Here we give calculated electron affinity, ionisation energy and band gap for 11 films that contain chlorine. All values come from HSE06 runs in VASP. Geometries were relaxed with PBEsol before the runs reported here.

```
crystal	crystal structure	film	electron affinity (eV)	ionisation energy (eV)	band gap (eV)
Ge4Cl(0001)	–	13 Å, H-capped, Cl at the surface	5.34	6.200	0.859
Cu2AgCl3(100)	I-4m2	7.5 Å	4.05	6.359	2.304
CuAgCl2(001)	–	11 Å, Cu at the surface	4.14	6.512	2.375
CuCl(11-20)	wurtzite	3.7 Å	2.64	5.960	3.324
PbCl2(110)	fluorite	9.8 Å	2.94	7.441	4.498
Rb2CdCl4(100)	I4/mmm	13.0 Å	2.54	7.058	4.519
Rb2CaH3Cl(001)	–	15 Å, Cl at the surface	1.13	5.899	4.767
KNaCl2(001)	–	12 Å, Na at the surface	1.79	7.742	5.952
CsHClF(010)	Ima2	3.4 Å	1.37	7.535	6.162
KCl(001)	rock salt	12.5 Å	0.98	7.217	6.236
Li2BrCl(11-20)	P3m1	16.0 Å	1.57	8.057	6.483
```

On the whole, entries whose electron affinity is larger show a smaller band gap. Li2BrCl(11-20) runs against this trend: its electron affinity is larger than that of Rb2CaH3Cl(001) (1.57 eV against 1.13 eV), yet its band gap, at 6.483 eV, is larger than the 4.767 eV of Rb2CaH3Cl(001).